This entry collects shear modulus, elastic constant C13, Debye temperature and minimum direct gap of 7 crystals of three elements. We calculated everything with r2SCAN, using the unnamed code.

```
crystal,structure,shear modulus (GPa),C13 (GPa),elastic Debye temperature (K),minimum direct gap (eV)
KMgBi,P4/nmm,14.43,12.3,183.36,0.967
RbClO3,R3m,11.47,14.7,240.71,5.665
Zn4SeS3,P3m1,33.57,42.6,334.58,2.170
Al5Sb4As,I-4,34.60,43.0,315.17,2.049
Ga2InN3,P6_3mc,84.91,96.2,516.24,0.941
Hf3Si3N8,P-6,46.31,100.9,378.32,2.830
SrTiO3,I4/mcm,101.83,121.6,647.20,2.311
```

The shear modulus runs from 11.47 GPa for RbClO3 up to 101.83 GPa for SrTiO3. In most cases the crystal with the higher shear modulus also has the higher elastic constant C13. KMgBi and RbClO3 don't fit this. The shear modulus of KMgBi is higher (14.43 GPa vs. 11.47 GPa), but its elastic constant C13 of 12.3 GPa is lower than the 14.7 GPa of RbClO3.